## Results for crystals of three elements: minimum direct gap and effective electron mass

This memo covers 11 crystals of three elements. For each, minimum direct gap and effective electron mass were calculated with vdW-DF-cx, using VASP. The input structures had already been relaxed using PBEsol.

```
crystal   structure  minimum direct gap (eV)  electron mass (mₑ)
GeSnO4         Pnc2                      1.5                 0.2
Mg4AsI5       P-62m                      1.4                 0.2
Mg4AsCl5      P-62m                      2.6                 0.3
Sc4InN5        R-3m                      1.4                 0.4
K5CuSb2        R-3m                      1.1                 0.2
CdPbSe2        P3m1                      1.5                 0.3
Sr2SnO4      I4/mmm                      3.3                 0.4
ZrGeO4       P4/nbm                      3.7                 1.0
CdPbTe2        P3m1                      1.3                 0.3
TiGeO4         Pnc2                      2.7                 1.4
ScInN2       P4/mmm                      0.9                 0.1
```

Crystals with a larger minimum direct gap mostly have a larger effective electron mass as well. An exception: GeSnO4 has a larger minimum direct gap than CdPbTe2 (1.5 eV, 1.3 eV), but a smaller effective electron mass (0.2 mₑ, 0.3 mₑ). For crystals that contain oxygen (4 of them), the average minimum direct gap is 2.8 eV. For the others it is 1.5 eV. The minimum direct gap of ZrGeO4 is the largest in the set (3.7 eV). The minimum direct gap of ScInN2 is the smallest (0.9 eV).